Calculations with G0W0@r2SCAN, carried out in VASP, yielded the band gaps of the 6 crystals that contain oxygen shown in the table. The crystal structures had previously been relaxed with HSE06+D3. The column of mean atomic mass is taken from the formulae and does not depend on the calculations.

```
crystal	structure	band gap (eV)	mean atomic mass (u)
CO2	rutile	10.798	14.7
FeC5O5	C2/c	6.345	17.8
HgO	Pnma	2.673	108.3
CaCl2O4	Ccce	5.937	25.0
H2C4NO	P2_1/c	5.728	10.0
HC5SIO	P2_1/c	3.268	26.2
```

A larger band gap is in general accompanied by a lower mean atomic mass. One departure is seen for FeC5O5, whose band gap of 6.345 eV is larger than the 5.728 eV of H2C4NO, while its mean atomic mass of 17.8 u is higher than the 10.0 u of H2C4NO. The largest band gap in the table is found for CO2 (10.798 eV), the smallest for HgO (2.673 eV).